# Crystals of space group Pmn2_1 and their formation energy, band gap, volume per atom and effective electron mass

The table below lists formation energy, band gap, volume per atom and effective electron mass for 15 crystals of space group Pmn2_1. All values were calculated with PBEsol in VASP 6.6.1.

| crystal | formation energy (eV/atom) | band gap (eV) | volume per atom (Å³) | electron mass (mₑ) |
|---|---|---|---|---|
| MoSnO5 | -1.75 | 0.7 | 14.0 | 1.1 |
| ZrMoO5 | -2.56 | 1.0 | 14.3 | 1.0 |
| AlGaS3 | -0.75 | 1.4 | 22.3 | 0.3 |
| La2SeSO | -2.67 | 1.8 | 23.3 | 0.6 |
| MgCdGe2O6 | -1.81 | 1.9 | 9.9 | 0.3 |
| TaNbO5 | -2.83 | 2.1 | 13.8 | 0.5 |
| NbBiO4 | -2.05 | 2.1 | 13.9 | 1.0 |
| BaCaH4 | -0.53 | 2.1 | 14.6 | 1.1 |
| Mg2GaAgS4 | -0.97 | 2.2 | 21.8 | 0.2 |
| Li3SbO4 | -1.87 | 2.7 | 11.4 | 0.5 |
| SrCaH4 | -0.60 | 2.7 | 12.9 | 0.9 |
| KLaSi2O6 | -2.61 | 2.7 | 15.6 | 0.5 |
| HfTiO4 | -3.28 | 3.4 | 18.5 | 1.0 |
| KAsF4 | -2.29 | 4.6 | 14.5 | 1.5 |
| Cs3KP2O6F2 | -2.48 | 4.7 | 19.3 | 0.4 |

For effective electron mass, KAsF4 is at the top with 1.5 mₑ. Mg2GaAgS4 is at the bottom with 0.2 mₑ. In this set, the volume per atom doesn't follow the effective electron mass in any clear direction.

PBEsol usually underestimates band gaps compared with measurements.